Listed are 15 crystals that contain aluminium together with their maximum atomic spin moment and Fermi velocity. The numbers come from calculations with LDA, run in FLEUR. The geometries used here come from an earlier relaxation with PBEsol, not with the method that produced the tabulated values.

```
crystal	structure	max. spin moment of an atom (μB)	mean Fermi velocity (×10⁵ m/s)
MnAl	P4/mmm	2.15	4.394
Ti2AlAg	I4/mmm	0.00	3.273
AlCo	WC type	0.37	3.755
AlCo	P4/nmm	0.86	2.106
AlCoNi2	R-3m	1.57	2.891
Al2CoIr	P4/mmm	0.00	3.388
AlCo2Pt	I4/mmm	1.16	2.275
MnAl2Ru	P4/mmm	2.15	3.660
MnAl2Fe	P4/mmm	2.03	2.678
CrAlRu2	Heusler	0.97	1.985
MnAl	CsCl type	1.72	2.673
AlCoAg2	R-3m	1.69	3.191
Al2CoNi	P4/mmm	0.00	3.866
VAl2Ge	P4/mmm	0.86	3.264
AlCoRu	half-Heusler	1.47	2.066
```

Of all entries, MnAl (P4/mmm) has the highest Fermi velocity (4.394 ×10⁵ m/s) and CrAlRu2 has the lowest Fermi velocity (1.985 ×10⁵ m/s). The maximum atomic spin moment does not appear to depend in any clear way on the Fermi velocity for these crystals.